### Computed distance to the site's neighbours and change in volume per atom for point defects in crystals that contain cobalt

The table lists the distance to the site's neighbours and change in volume per atom of 10 point defects in crystals that contain cobalt, calculated with PET-OMat-S in UPET 0.3.1.

\begin{tabular}{lrrrr}
\hline
crystal & crystal structure & defect & mean distance to neighbours (Å) & change in volume (\%) \\
\hline
CoPtO2 & R-3m & 12.5\% N & 1.901 & -0.26 \\
Cr2CoO4 & spinel & Cu-doped, cell of 28 atoms & 2.022 & -0.12 \\
FeCoMo4B4 & P4/m & 12.5\% Ga & 2.117 & 4.89 \\
CoSi2 & R-3m & Pt-doped, −1\% biaxial strain in the (111) plane, cell of 24 atoms & 2.460 & 2.81 \\
Al6Co5Ru & P4/mmm & Ir-doped, cell of 24 atoms & 2.548 & 1.63 \\
Mn3Co3Ge2 & Amm2 & 25\% Zn & 2.586 & 0.76 \\
Co3PdSi3Ge & R3 & 16.7\% Al & 2.692 & 5.71 \\
Co4WMo3 & P-6m2 & 6.25\% Pt & 2.712 & 1.07 \\
TiAlCoNi & P4mm & 12.5\% W & 2.738 & -1.35 \\
Sr2CoReO6 & I4/m & 10\% Y & 2.747 & -0.35 \\
\hline
\end{tabular}

The distance to the site's neighbours ranges from 1.901 Å for CoPtO2 with 12.5% N to 2.747 Å for Sr2CoReO6 with 10% Y. Between the distance to the site's neighbours and the change in volume per atom of these crystals there is no clear connection. Co3PdSi3Ge with 16.7% Al and Co4WMo3 with 6.25% Pt have nearly the same distance to the site's neighbours, 2.692 Å and 2.712 Å, but clearly different values of change in volume per atom, 5.71 % and 1.07 %.